## Computed values of effective electron mass, band gap and effective hole mass for crystals of three elements

For 6 crystals of three elements, the effective electron mass, band gap and effective hole mass were calculated with SCAN using VASP 6.6.1. The results are collected in the following table. The geometries were not relaxed in these calculations but taken from an earlier relaxation with PBE+D3(BJ).

```
crystal,structure,electron mass (mₑ),band gap (eV),hole mass (mₑ)
In2SeS,P6_3mc,0.130,0.86,0.243
Al2PN,P-6m2,0.155,0.68,1.190
Bi3SbS6,R3m,0.221,0.57,0.318
Al2SeS,R3m,0.506,1.56,0.531
Mo2Se3S,P-6m2,0.661,0.48,1.067
Mo4Se3S5,P3m1,0.758,0.41,0.911
```

- The largest band gap in the table belongs to Al2SeS, at 1.56 eV. The smallest belongs to Mo4Se3S5, at 0.41 eV.
- A larger effective electron mass generally goes together with a smaller band gap in this table.
- Comparing Al2SeS with Al2PN gives a counterexample. The effective electron mass is larger for Al2SeS (0.506 mₑ against 0.155 mₑ), while the band gap is larger (1.56 eV against 0.68 eV).